## A table of crystals of space group F-43m that contain oxygen with their Poisson's ratio, shear modulus, lattice parameter a and Debye temperature

Here are 14 crystals of space group F-43m that contain oxygen together with their Poisson's ratio, shear modulus, lattice parameter a and Debye temperature. These values are calculated, not measured: the method is PET-OMat-S, and the program is UPET. Some of the crystals in this list exist only on paper. Calculations of this kind do not settle whether all of them can be made.

\begin{tabular}{lrrrr}
\hline
crystal & Poisson's ratio & shear modulus (GPa) & a (Å) & elastic Debye temperature (K) \\
\hline
GeSnO4 & 0.41 & 17.4 & 8.4451 & 287 \\
TiGeO4 & 0.40 & 21.6 & 8.2201 & 370 \\
SiGeO4 & 0.35 & 41.0 & 7.7202 & 520 \\
BaSrVSbO6 & 0.34 & 53.1 & 8.1379 & 415 \\
BeWO4 & 0.34 & 28.9 & 7.9227 & 353 \\
MnGa4FeO8 & 0.34 & 56.1 & 8.5596 & 478 \\
MgTi4NiO8 & 0.34 & 55.1 & 8.5490 & 537 \\
BeMoO4 & 0.34 & 28.6 & 7.8296 & 431 \\
FeNi4GeO8 & 0.34 & 61.2 & 8.3386 & 506 \\
KNbCdWO6 & 0.32 & 67.7 & 8.0744 & 452 \\
MgTi4CoO8 & 0.32 & 60.1 & 8.5341 & 559 \\
MgAl4CoO8 & 0.28 & 95.1 & 8.1752 & 769 \\
Na4WMoO8 & 0.27 & 28.6 & 9.2419 & 357 \\
SrCaTaAlO6 & 0.26 & 99.7 & 7.8040 & 589 \\
\hline
\end{tabular}

Comparing shear modulus with lattice parameter a, we find no clear relation between the two in this table. The lattice parameter a ranges from 7.7202 Å for SiGeO4 up to 9.2419 Å for Na4WMoO8.